The table below lists 13 germanium vacancies with their maximum shift of a host atom and outward shift of the neighbours, all of them calculated with PBEsol in VASP.

```
crystal,crystal structure,defect,max. shift of a host atom (Å),mean outward shift of neighbours (Å)
Si3Ge4,R3m,"Ge vacancy (site 1 of 8), cell of 41 atoms",1.97,-0.61
SiGe2Sn3,P3m1,"Ge vacancy (next to 1 Ge and 3 Si), cell of 23 atoms",2.06,-0.57
GeO2,P4_12_12,"Ge vacancy, cell of 23 atoms",0.73,-0.39
SiGe3Sn2,P3m1,"Ge vacancy (next to 1 Ge and 3 Sn), cell of 23 atoms",0.38,-0.36
SiGe3,R-3m,"Ge vacancy (site 3 of 3), cell of 31 atoms",0.42,-0.35
Si4GeC3,Amm2,"Ge vacancy, cell of 31 atoms",0.46,-0.29
Si2Ge3SnN8,Pm,"Ge vacancy (site 2 of 3), cell of 27 atoms",0.25,-0.08
Co4Si3Ge,R3,"Ge vacancy, cell of 31 atoms",0.11,-0.05
K3AuGe4,Pmmn,"Ge vacancy (site 2 of 2), cell of 31 atoms",0.52,-0.04
Ge6Te3SeS2,P1,"Ge vacancy (site 5 of 6), cell of 23 atoms",0.46,0.00
SiGeO4,P2_1/c,"Ge vacancy, cell of 35 atoms",0.18,0.09
SiGe3Sn2N8,C2/m,"Ge vacancy (6-fold site), cell of 27 atoms",0.25,0.09
SiGe2Sn3N8,Pm,"Ge vacancy (site 2 of 2), cell of 27 atoms",0.35,0.13
```

If you run down the column, the Ge vacancy in SiGe2Sn3N8 has the largest outward shift of the neighbours at 0.13 Å, and the Ge vacancy in Si3Ge4 has the smallest at -0.61 Å. If you sort by outward shift of the neighbours, the maximum shifts of a host atom tend to drop as you go, so a larger outward shift of the neighbours mostly goes with a smaller maximum shift of a host atom. An exception is the Ge vacancy in K3AuGe4: its outward shift of the neighbours is larger than that of the Ge vacancy in SiGe3Sn2 (-0.04 Å against -0.36 Å), yet its maximum shift of a host atom is larger (0.52 Å against 0.38 Å).